# Calculated volume per atom and elastic constant C12 of crystals that contain copper

Calculations with rVV10 in the unnamed plane-wave code give the volume per atom and elastic constant C12 of the 8 crystals that contain copper listed here.

| crystal | volume per atom (Å³) | C12 (GPa) |
|---|---|---|
| CuH12C4N20F2 (P4nc) | 9.072 | 39 |
| CuH12C4N20Cl2 (P4nc) | 10.095 | 25 |
| CuO (P4/nmm) | 12.109 | 164 |
| CrCu2S4 (P-42m) | 20.466 | 17 |
| Cu2GeCl6 (R-3) | 21.982 | 20 |
| ZrCu2Cl6 (R-3) | 23.209 | 21 |
| Cu2SnCl6 (R-3) | 23.375 | 18 |
| CuI2 (P4_2/nmc) | 32.656 | 17 |

On the whole, the crystals whose elastic constant C12 is higher are those whose volume per atom is smaller. ZrCu2Cl6 and CrCu2S4 go against this tendency. The elastic constant C12 of ZrCu2Cl6 is higher (21 GPa against 17 GPa), while its volume per atom is larger: 23.209 Å³ against 20.466 Å³.